The table below lists the net spin moment per atom, volume per atom and formation energy of 12 crystals of three elements, and every value in it was calculated with PBE+U in VASP 6.6.1.

```
crystal    structure  net moment per atom (μB)  volume per atom (Å³)  formation energy (eV/atom)
Eu3In7Ni2       Cmmm                     1.783                  25.9                       −0.34
Rb4CoO3          P-1                     0.375                  23.9                       −1.34
EuIn4Ni       P2_1/m                     0.000                  23.7                       −0.33
CrTl2O3         Cmcm                     0.333                  20.5                       −1.50
K3CoO3          C2/m                     0.000                  18.3                       −1.55
Na6Mn2O5    P4_2/mnm                     0.000                  16.1                       −1.52
Eu2Ni5Cu5       Pmmm                     1.141                  14.9                       −0.10
Ba2Mn7F18        P-1                     0.185                  14.6                       −3.23
BaMn4O6        P-4m2                     0.048                  12.5                       −1.92
Mn4CrO8         C2/m                     1.385                  12.2                       −1.99
LuCo2F8        I-42m                     0.000                  11.8                       −3.03
Fe7BiO12          Cm                     0.250                  10.9                       −1.60
```

Reading down the column, we find that the volume per atom is largest for Eu3In7Ni2, at 25.9 Å³, and smallest for Fe7BiO12, at 10.9 Å³. The volume per atom and the formation energy generally go up together here: where the volume per atom is larger, the formation energy is usually higher too. The comparison of Ba2Mn7F18 with Fe7BiO12 goes against the trend. Although Ba2Mn7F18 has the larger volume per atom of the two, 14.6 Å³ rather than 10.9 Å³, its formation energy is lower: −3.23 eV/atom against −1.60 eV/atom. Averaged over the 3 crystals that contain nickel, the volume per atom is 21.5 Å³. For all the other crystals, the average is 15.6 Å³.